Using the unnamed code at the r2SCAN+D3(BJ)-ATM level, the minimum direct gap and formation energy were obtained for 7 crystals that contain oxygen. They are listed below.

| crystal | minimum direct gap (eV) | formation energy (eV/atom) |
|---|---|---|
| Y2O3 (P-3m1) | 5.249 | -3.876 |
| SrHfO3 (Pnma) | 4.791 | -3.696 |
| SrCaO2 (P4/mmm) | 3.852 | -3.105 |
| RbTaO3 (R3m) | 3.475 | -2.871 |
| Bi2SeO6 (Ccce) | 2.771 | -1.125 |
| AlGaCu2O4 (P-3m1) | 2.686 | -1.904 |
| BaTiAl2O6 (R32) | 1.955 | -2.976 |

The minimum direct gap ranges from 1.955 eV for BaTiAl2O6 to 5.249 eV for Y2O3. Crystals with a larger minimum direct gap mostly have a lower formation energy. Bi2SeO6 and BaTiAl2O6 go against this: Bi2SeO6 has the larger minimum direct gap (2.771 eV against 1.955 eV), yet its formation energy is higher (-1.125 eV/atom against -2.976 eV/atom).